## Crystals that contain molybdenum, calculated elastic constant C11, bulk modulus and minimum optical phonon frequency

Values of elastic constant C11, bulk modulus and minimum optical phonon frequency for 15 crystals that contain molybdenum follow. They were calculated with MACE-MPA-0 in MACE. Unlike the other columns, the mean atomic mass is taken from the formula.

```json
[
  {"crystal": "CoRuMo2", "structure": "P4/mmm", "mean atomic mass (u)": 87.98, "C11 (GPa)": 381.46, "bulk modulus (GPa)": 253, "min. optical phonon at Γ (cm⁻¹)": 106.1},
  {"crystal": "NbIr2Mo5", "structure": "P-4m2", "mean atomic mass (u)": 119.64, "C11 (GPa)": 405.95, "bulk modulus (GPa)": 227, "min. optical phonon at Γ (cm⁻¹)": 57.2},
  {"crystal": "CoMoSi", "structure": "half-Heusler", "mean atomic mass (u)": 60.99, "C11 (GPa)": 352.39, "bulk modulus (GPa)": 238, "min. optical phonon at Γ (cm⁻¹)": 223.2},
  {"crystal": "ZrMoN2", "structure": "P4/mmm", "mean atomic mass (u)": 53.80, "C11 (GPa)": 395.68, "bulk modulus (GPa)": 283, "min. optical phonon at Γ (cm⁻¹)": -114.5},
  {"crystal": "MoTeO6", "structure": "P4/mmm", "mean atomic mass (u)": 39.94, "C11 (GPa)": 445.23, "bulk modulus (GPa)": 165, "min. optical phonon at Γ (cm⁻¹)": -223.8},
  {"crystal": "Al10WMo", "structure": "P312", "mean atomic mass (u)": 45.80, "C11 (GPa)": 243.12, "bulk modulus (GPa)": 146, "min. optical phonon at Γ (cm⁻¹)": 106.8},
  {"crystal": "Cd2MoSiO6", "structure": "Fm-3m", "mean atomic mass (u)": 44.48, "C11 (GPa)": 265.51, "bulk modulus (GPa)": 196, "min. optical phonon at Γ (cm⁻¹)": -249.2},
  {"crystal": "Co3MoGe4", "structure": "R3", "mean atomic mass (u)": 70.41, "C11 (GPa)": 242.81, "bulk modulus (GPa)": 154, "min. optical phonon at Γ (cm⁻¹)": 105.3},
  {"crystal": "Li5MoAs2N", "structure": "P4/mmm", "mean atomic mass (u)": 32.72, "C11 (GPa)": 85.70, "bulk modulus (GPa)": 61, "min. optical phonon at Γ (cm⁻¹)": -162.3},
  {"crystal": "MoPb2", "structure": "P6_422", "mean atomic mass (u)": 170.12, "C11 (GPa)": 92.66, "bulk modulus (GPa)": 71, "min. optical phonon at Γ (cm⁻¹)": 41.1},
  {"crystal": "Fe3Mo3Sn2", "structure": "P-6m2", "mean atomic mass (u)": 86.60, "C11 (GPa)": 186.52, "bulk modulus (GPa)": 118, "min. optical phonon at Γ (cm⁻¹)": 69.5},
  {"crystal": "Cu5Mo", "structure": "R-3c", "mean atomic mass (u)": 68.95, "C11 (GPa)": 248.65, "bulk modulus (GPa)": 165, "min. optical phonon at Γ (cm⁻¹)": 66.1},
  {"crystal": "Ti2CoMo", "structure": "P4/mmm", "mean atomic mass (u)": 62.65, "C11 (GPa)": 237.63, "bulk modulus (GPa)": 160, "min. optical phonon at Γ (cm⁻¹)": 116.4},
  {"crystal": "AlPtMo6", "structure": "Pm-3", "mean atomic mass (u)": 99.72, "C11 (GPa)": 447.53, "bulk modulus (GPa)": 266, "min. optical phonon at Γ (cm⁻¹)": 66.3},
  {"crystal": "NbAlMo2", "structure": "Heusler", "mean atomic mass (u)": 77.95, "C11 (GPa)": 157.37, "bulk modulus (GPa)": 157, "min. optical phonon at Γ (cm⁻¹)": 47.5}
]
```

Bulk modulus and elastic constant C11 tend to rise together. CoMoSi is an exception: its bulk modulus is higher than that of MoTeO6 (238 GPa against 165 GPa), yet its elastic constant C11 is lower (352.39 GPa against 445.23 GPa). ZrMoN2 has the highest bulk modulus (283 GPa), Li5MoAs2N the lowest bulk modulus (61 GPa). The table gives imaginary frequencies as negative values. Any such value means that the structure is not stable in this form.